Mean nearest-neighbour distance and formation energy of crystals that contain tellurium

Calculated values of the mean nearest-neighbour distance and formation energy for 15 crystals that contain tellurium are collected in the table. The calculations used PET-OMAD-S in UPET 0.3.1. Unlike the other columns, the mean atomic mass is not calculated but taken from the formula.

| crystal | structure | mean nearest-neighbour distance (Å) | mean atomic mass (u) | formation energy (eV/atom) |
|---|---|---|---|---|
| BaPb3Te4 | Pm-3m | 3.2953 | 158.7 | -0.6829 |
| SbTe | rock salt | 3.1107 | 124.7 | -0.0133 |
| Te3Se | Im-3m | 3.0609 | 115.4 | 0.0207 |
| SbTe | P-3m1 | 3.0165 | 124.7 | -0.1071 |
| Cd5Te3Se2 | C2/m | 2.8430 | 110.3 | -0.3311 |
| ScTe | wurtzite | 2.7852 | 86.3 | -0.7168 |
| InGe2Sb3Te4Se4 | Cm | 2.7356 | 103.7 | -0.1191 |
| In3CuSb2Te2 | P-4m2 | 2.7196 | 113.3 | -0.1391 |
| GaAgTe2 | I-42d | 2.6665 | 108.2 | -0.2126 |
| Mg3CdTe2Se2 | Pm | 2.6311 | 74.8 | -0.8510 |
| ZnTe | P6_3mc | 2.6287 | 96.5 | -0.4032 |
| Sn4TeSeS6 | R3m | 2.6182 | 72.8 | -0.3678 |
| Y3CuTeSeS3 | P-6 | 2.4531 | 70.3 | -1.2070 |
| Zn6Te2SeS3 | Pmm2 | 2.4110 | 68.6 | -0.6164 |
| Sc3CuTe2S3 | P-62m | 2.3873 | 61.1 | -0.9979 |

On the whole, the mean atomic mass is higher where the mean nearest-neighbour distance is larger. Against this tendency, ScTe has a larger mean nearest-neighbour distance than GaAgTe2 (2.7852 Å against 2.6665 Å) and still a lower mean atomic mass (86.3 u against 108.2 u).